Crystals that contain zinc, computed band gap, effective hole mass and formation energy

The table lists band gap, effective hole mass and formation energy for 14 crystals that contain zinc, calculated with r2SCAN in GPAW 26.7.0.

\begin{tabular}{lrrr}
\hline
crystal & band gap (eV) & hole mass (mₑ) & formation energy (eV/atom) \\
\hline
Mg5ZnAl4N8 (P1) & 3.072 & 1.91 & -1.029 \\
MgZn3Cl8 (Immm) & 3.704 & 1.45 & -1.504 \\
Mg7Zn2CdSe4S6 (P1) & 2.770 & 0.82 & -1.361 \\
MgZn3O4 (P3m1) & 1.678 & 0.78 & -1.938 \\
HfZnN2 (I4\_1/amd) & 1.460 & 0.57 & -1.107 \\
Zn2BeS3 (P3m1) & 3.398 & 0.46 & -1.045 \\
Zn5SnTe6 (P3m1) & 0.508 & 0.36 & -0.454 \\
Zn2CdSe2S (P1) & 1.682 & 0.35 & -0.844 \\
Zn3Cd3TeS5 (P3m1) & 0.671 & 0.32 & -0.804 \\
ZnCd7Se8 (P3m1) & 1.082 & 0.28 & -0.755 \\
ZnCd3Se4 (P2\_1) & 1.204 & 0.28 & -0.773 \\
Zn3CdTe2Se2 (Cmm2) & 1.233 & 0.25 & -0.666 \\
LiZnP (half-Heusler) & 1.588 & 0.24 & -0.653 \\
ZnCdHgTe3 (Imm2) & 0.697 & 0.14 & -0.441 \\
\hline
\end{tabular}

The table shows effective hole mass falling as formation energy rises. Crystals with a higher formation energy mostly have a smaller effective hole mass. Zn5SnTe6 and ZnCd3Se4 break the pattern. Formation energy: -0.454 eV/atom for Zn5SnTe6, -0.773 eV/atom for ZnCd3Se4. Effective hole mass: 0.36 mₑ for Zn5SnTe6, 0.28 mₑ for ZnCd3Se4, so the effective hole mass of Zn5SnTe6 is larger. Averaged over the 4 crystals that contain magnesium, effective hole mass is 1.24 mₑ. Over the remaining crystals it is 0.33 mₑ.